The table lists 7 crystals with the cubic perovskite structure with their Debye temperature, elastic constant C12, lattice parameter a and elastic constant C11. We calculate all values with r2SCAN in VASP 6.6.1.

| crystal | elastic Debye temperature (K) | C12 (GPa) | a (Å) | C11 (GPa) |
|---|---|---|---|---|
| TaAgO3 | 482.41 | 109 | 3.963 | 464.6 |
| PbZrO3 | 446.74 | 92 | 4.153 | 331.5 |
| KTaO3 | 621.12 | 84 | 3.996 | 462.9 |
| KNiF3 | 460.50 | 58 | 4.008 | 159.9 |
| CsMnF3 | 343.33 | 50 | 4.323 | 114.2 |
| CsCdI3 | 141.90 | 14 | 5.985 | 38.7 |
| CsPbCl3 | 161.85 | 8 | 5.650 | 58.7 |

- At the top of the lattice parameter a scale stands CsCdI3, with 5.985 Å. At the bottom stands TaAgO3, with 3.963 Å.
- As a rule, a larger lattice parameter a comes with a lower Debye temperature. The rule is a tendency, not a law.
- An exception is KTaO3 against TaAgO3: KTaO3 has the larger lattice parameter a of the two (3.996 Å against 3.963 Å), yet its Debye temperature of 621.12 K is higher than that of TaAgO3 (482.41 K).
- The 3 crystals that contain caesium have a mean lattice parameter a of 5.319 Å. The others have a mean of 4.030 Å.